**Crystals of space group Imm2: mean nearest-neighbour distance and density**

For 21 crystals of space group Imm2, the mean nearest-neighbour distance and density below were computed with PBE using CP2K. The column of mean atomic mass is taken from the formula alone.

| crystal | mean nearest-neighbour distance (Å) | mean atomic mass (u) | density (g/cm³) |
|---|---|---|---|
| La2AlPtSn2 | 2.8948 | 123 | 7.5 |
| Na2Sb2SeS3 | 2.7801 | 58 | 4.1 |
| Ba2Si3 | 2.7746 | 72 | 3.9 |
| La2Al2GaAs | 2.7544 | 79 | 5.5 |
| AlGa3InSb5 | 2.7263 | 96 | 5.0 |
| GeSb2Te2Se2 | 2.7252 | 104 | 5.5 |
| CaAl2Ga2 | 2.7168 | 47 | 3.7 |
| Zn3Cd4Se7 | 2.5648 | 86 | 5.2 |
| Al3Sb2As | 2.5626 | 67 | 4.0 |
| Ga2InSbAs2 | 2.5624 | 88 | 5.2 |
| VNiCu | 2.5273 | 58 | 8.0 |
| AlIn2AsP2 | 2.4688 | 66 | 4.3 |
| Ga2InP3 | 2.4169 | 58 | 4.2 |
| CoPtRuSi6 | 2.3426 | 58 | 6.7 |
| Si2Ge2PbC | 2.2497 | 70 | 5.3 |
| Ti2WMoCN | 2.0434 | 67 | 8.8 |
| NbSi4SnC4 | 2.0278 | 37 | 4.6 |
| PtSi2SnC2 | 2.0091 | 66 | 7.6 |
| Cr3MoN2 | 1.9673 | 47 | 7.4 |
| HfSi2SnO8 | 1.8236 | 40 | 6.4 |
| Si2N2O | 1.6769 | 20 | 2.7 |

At the extremes of density stand Ti2WMoCN with 8.8 g/cm³ and Si2N2O with 2.7 g/cm³. No clear link between density and mean atomic mass appears in these values. Averaged over the 3 crystals that contain platinum, the density is 7.3 g/cm³, against 5.2 g/cm³ for the remainder.